For 11 crystals that contain gallium, the density, elastic constant C11 and transverse speed of sound were computed with UPET 0.3.1 using PET-OMat-S. The values are collected in the table below.

```
crystal,structure,density (g/cm³),C11 (GPa),transverse speed of sound (km/s)
ScAlGa2N4,R3m,5.619,428.5,4.789
Ta2GaC,R3m,12.767,329.3,2.893
NbGa2Ni9,P4/mmm,8.978,274.5,3.160
Sc2Ga3InN6,R3,5.121,230.7,3.493
ScGa3,Cu3Au type,6.018,126.0,2.411
GaP,zinc blende,4.006,122.1,3.530
AlGa5Sb3As3,R3,4.954,91.0,2.451
Ga3InSb4,P3m1,5.312,72.3,2.078
Ga2HgS4,I-4,4.685,54.1,2.154
GaBi,zinc blende,6.828,52.4,1.649
GaAgHg2Te4,I-42m,6.598,48.3,1.495
```

Broadly speaking, transverse speed of sound and elastic constant C11 move together: the crystals whose transverse speed of sound is higher mostly show a higher elastic constant C11. A comparison of GaP with Ta2GaC runs the other way. With 3.530 km/s against 2.893 km/s, the transverse speed of sound of GaP is higher, while its elastic constant C11, 122.1 GPa against 329.3 GPa, is lower. No crystal in the table exceeds ScAlGa2N4 in transverse speed of sound (4.789 km/s), and none falls below GaAgHg2Te4 (1.495 km/s).